For 15 crystals that contain oxygen, the maximum atomic spin moment, formation energy and band gap on the k-point mesh were calculated with PBE+U, using VASP 6.6.1. The values are given in the table below. A gap below 0.1 eV counts as zero.

```json
[
  {"crystal": "GdY3V4O16", "structure": "C222", "max. spin moment of an atom (μB)": 6.84, "formation energy (eV/atom)": -3.20, "gap on the k-point mesh (eV)": 2.98},
  {"crystal": "V3MnFeO10", "structure": "C2/m", "max. spin moment of an atom (μB)": 4.56, "formation energy (eV/atom)": -2.13, "gap on the k-point mesh (eV)": 0.69},
  {"crystal": "VFePt2O6", "structure": "C2/c", "max. spin moment of an atom (μB)": 4.21, "formation energy (eV/atom)": -1.37, "gap on the k-point mesh (eV)": 0.00},
  {"crystal": "MnCu2O4", "structure": "Imma", "max. spin moment of an atom (μB)": 4.00, "formation energy (eV/atom)": -1.21, "gap on the k-point mesh (eV)": 0.00},
  {"crystal": "KNa4MnO4", "structure": "Pmn2_1", "max. spin moment of an atom (μB)": 3.76, "formation energy (eV/atom)": -1.66, "gap on the k-point mesh (eV)": 1.53},
  {"crystal": "FePb2B2O6", "structure": "P2_1/c", "max. spin moment of an atom (μB)": 3.75, "formation energy (eV/atom)": -2.15, "gap on the k-point mesh (eV)": 2.77},
  {"crystal": "ScVFe2O6", "structure": "Cmc2_1", "max. spin moment of an atom (μB)": 3.73, "formation energy (eV/atom)": -2.40, "gap on the k-point mesh (eV)": 2.08},
  {"crystal": "CrCuPbO4", "structure": "C2/m", "max. spin moment of an atom (μB)": 2.93, "formation energy (eV/atom)": -1.51, "gap on the k-point mesh (eV)": 0.00},
  {"crystal": "Na4CrCu2O6", "structure": "Cm", "max. spin moment of an atom (μB)": 2.91, "formation energy (eV/atom)": -1.50, "gap on the k-point mesh (eV)": 0.00},
  {"crystal": "Cr2CdSi2O8", "structure": "P-3c1", "max. spin moment of an atom (μB)": 2.88, "formation energy (eV/atom)": -2.41, "gap on the k-point mesh (eV)": 2.07},
  {"crystal": "Ba3VPtO6", "structure": "R-3c", "max. spin moment of an atom (μB)": 2.58, "formation energy (eV/atom)": -2.42, "gap on the k-point mesh (eV)": 1.26},
  {"crystal": "YCo3Ni4O12", "structure": "Im-3", "max. spin moment of an atom (μB)": 2.02, "formation energy (eV/atom)": -1.43, "gap on the k-point mesh (eV)": 0.00},
  {"crystal": "La4NiO7", "structure": "C2/m", "max. spin moment of an atom (μB)": 1.71, "formation energy (eV/atom)": -3.36, "gap on the k-point mesh (eV)": 2.58},
  {"crystal": "Li2V3O7", "structure": "Fmmm", "max. spin moment of an atom (μB)": 1.07, "formation energy (eV/atom)": -2.43, "gap on the k-point mesh (eV)": 1.04},
  {"crystal": "Ba3ScCoO6", "structure": "R-3c", "max. spin moment of an atom (μB)": 0.00, "formation energy (eV/atom)": -2.88, "gap on the k-point mesh (eV)": 2.65}
]
```

MnCu2O4 is found to have the highest formation energy in the table (−1.21 eV/atom), while La4NiO7 has the lowest (−3.36 eV/atom). For most entries, a higher formation energy is accompanied by a smaller band gap on the k-point mesh. This does not hold for FePb2B2O6 and Li2V3O7. The formation energy of FePb2B2O6 is higher (−2.15 eV/atom against −2.43 eV/atom), but its band gap on the k-point mesh is larger (2.77 eV against 1.04 eV). ScVFe2O6 and Ba3VPtO6 constitute a further counterexample. The higher formation energy is obtained for ScVFe2O6, at −2.40 eV/atom compared with −2.42 eV/atom for Ba3VPtO6. Nevertheless, the band gap on the k-point mesh of ScVFe2O6 (2.08 eV) is larger than the 1.26 eV calculated for Ba3VPtO6. Taken together, the 3 crystals that contain copper give a mean formation energy of −1.41 eV/atom, the remaining ones a mean of −2.32 eV/atom.